The table lists minimum direct gap and lattice parameter a for 10 crystals of space group I-4m2, all calculated with r2SCAN+D3(BJ) in the unnamed code.

| crystal | minimum direct gap (eV) | a (Å) |
|---|---|---|
| YSc2InN4 | 1.162 | 4.6377 |
| Ga2InSb3 | 0.234 | 4.4105 |
| Cd3TeS2 | 1.033 | 4.3197 |
| MgHg4S5 | 0.408 | 4.1447 |
| ZnCd2Se2S | 1.366 | 4.1253 |
| Cd5S4O | 1.213 | 4.0833 |
| Ga2InP3 | 1.687 | 3.9343 |
| ZrTiO4 | 2.942 | 3.8895 |
| Ga2InN3 | 1.072 | 3.2749 |
| Si4GeC5 | 1.934 | 3.1009 |

- In most pairs of crystals, the one with the larger lattice parameter a had the smaller minimum direct gap.
- YSc2InN4 and MgHg4S5 did not fit the tendency. YSc2InN4 had the larger lattice parameter a, 4.6377 Å against 4.1447 Å, and still the larger minimum direct gap, 1.162 eV against 0.408 eV.
- ZnCd2Se2S and Ga2InN3 were a further exception: ZnCd2Se2S had the larger lattice parameter a (4.1253 Å against 3.2749 Å), yet its minimum direct gap was larger than that of Ga2InN3 (1.366 eV against 1.072 eV).
- The largest minimum direct gap was found for ZrTiO4, at 2.942 eV. The smallest minimum direct gap was that of Ga2InSb3, at 0.234 eV.
- Ga2InP3 and ZrTiO4 had nearly the same lattice parameter a (3.9343 Å and 3.8895 Å) but clearly different minimum direct gap: 1.687 eV against 2.942 eV.